## Calculated volume per atom and maximum zone-centre phonon frequency without LO shift for crystals that contain hafnium

The table summarizes the volume per atom and maximum zone-centre phonon frequency without LO shift computed for 10 crystals that contain hafnium, using the PBE method as implemented in the unnamed code. Mean atomic masses were obtained from the formulae rather than from the calculations.

```
crystal,volume per atom (Å³),mean atomic mass (u),"max. phonon at Γ, no LO shift (cm⁻¹)"
HfTa3C4 (Pm-3m),11.5,96.17,647
Zr2HfNb2N5 (R3m),11.5,61.68,520
ZrHfCN (Pmn2_1),12.4,73.93,681
HfGe5N8 (Pm),13.5,46.69,917
SrHf2PbO6 (I-42m),14.1,74.78,784
BaSrHf2O6 (Pmm2),14.6,67.79,746
HfTiSi (P6_3/mmc),16.8,84.81,337
HfSe2O6 (P2_1/c),16.9,48.05,889
Hf3Ru2 (P6_3/m),19.9,147.52,362
Hf3Ge2 (P6_3/mmc),22.6,136.15,237
```

With 917 cm⁻¹, the maximum zone-centre phonon frequency without LO shift of HfGe5N8 is the highest in the set. The lowest maximum zone-centre phonon frequency without LO shift, 237 cm⁻¹, is calculated for Hf3Ge2. A higher mean atomic mass is generally accompanied by a lower maximum zone-centre phonon frequency without LO shift, although the trend is not strict. One counterexample is found in SrHf2PbO6, whose mean atomic mass is higher than that of Zr2HfNb2N5 (74.78 u against 61.68 u) while its maximum zone-centre phonon frequency without LO shift is higher (784 cm⁻¹ against 520 cm⁻¹). When the crystals are divided according to whether they contain oxygen, mean maximum zone-centre phonon frequencies without LO shift of 806 cm⁻¹ (for the 3 that do) and 529 cm⁻¹ (for the others) are obtained.

Calculated with PBE, volumes typically exceed the measured ones a little, so the densities fall slightly short.